Each row is one of 9 films with (010) faces. The columns hold maximum atomic spin moment, work function and density of states near the Fermi level. The values come from PBE calculations run in Quantum ESPRESSO 7.5.

| crystal | crystal structure | film | max. spin moment of an atom (μB) | work function (eV) | DOS within 0.2 eV of the Fermi level (states/eV per atom) |
|---|---|---|---|---|---|
| TiTaO4(010) | Cmmm | 13.6 Å | 0.4 | 4.3 | 0.42 |
| Zr2Ti2VN5(010) | Immm | 8.8 Å | 1.2 | 2.7 | 0.54 |
| ZrHfTi2Si4(010) | – | 10 Å, Zr at the surface | 0.2 | 3.7 | 0.64 |
| CoTe2(010) | – | 9 Å, Te at the surface | 0.1 | 4.8 | 0.73 |
| Co3Te4Se2(010) | – | 9 Å, Se at the surface | 0.7 | 5.0 | 0.74 |
| FeCoB2(010) | P2_1/m | 4.5 Å | 1.8 | 5.1 | 0.75 |
| FeCo(010) | P2_1/m | 6.0 Å | 2.8 | 4.8 | 0.93 |
| AlCo(010) | C2/m | 7.7 Å | 1.3 | 4.7 | 0.96 |
| FeB(010) | – | 7 Å, Fe at the surface | 1.7 | 4.8 | 0.97 |

A larger maximum atomic spin moment tends to go with a higher density of states near the Fermi level. Compare TiTaO4(010) with CoTe2(010). The maximum atomic spin moment of TiTaO4(010), 0.4 μB, is larger than the 0.1 μB of CoTe2(010). The density of states near the Fermi level of TiTaO4(010), 0.42 states/eV per atom, is lower than the 0.73 states/eV per atom of CoTe2(010). This goes against the tendency. The mean maximum atomic spin moment is 2.1 μB for the 3 crystals that contain iron. For the remaining crystals it is 0.7 μB. The maximum atomic spin moment ranges from 0.1 μB for CoTe2(010) to 2.8 μB for FeCo(010).